This table gives calculated values of the lattice parameter a and phonon-limited electron mobility at 300 K for 12 crystals with the half-Heusler structure. The calculations were carried out with r2SCAN in VASP. For the mobility, the bands were fitted to HSE06 in VASP, and the electron–phonon couplings come from a GGA in Quantum ESPRESSO.

| crystal | a (Å) | electron mobility at 300 K (cm²/(V s)) |
|---|---|---|
| LiZnN | 4.868 | 838 |
| LiGaC | 4.949 | 518 |
| NbRuP | 5.820 | 676 |
| NbRhSi | 5.876 | 1084 |
| NbRuAs | 5.937 | 544 |
| LiMgP | 5.984 | 271 |
| NbGaPt | 6.026 | 1402 |
| HfRhAs | 6.036 | 416 |
| ZrPtGe | 6.171 | 65 |
| TiPdSn | 6.176 | 142 |
| NaSrP | 7.035 | 239 |
| BaSrSn | 8.233 | 26 |

The lattice parameter a ranges from 4.868 Å for LiZnN to 8.233 Å for BaSrSn. A larger lattice parameter a usually goes together with a lower phonon-limited electron mobility at 300 K in this table.

The comparison of NbGaPt with LiGaC runs against this pattern. Although NbGaPt has a larger lattice parameter a (6.026 Å versus 4.949 Å), its phonon-limited electron mobility at 300 K of 1402 cm²/(V s) is higher than that of LiGaC (518 cm²/(V s)). A similar lattice parameter a does not guarantee a similar phonon-limited electron mobility at 300 K. For LiMgP the two values are 5.984 Å and 271 cm²/(V s), and for NbGaPt they are 6.026 Å and 1402 cm²/(V s).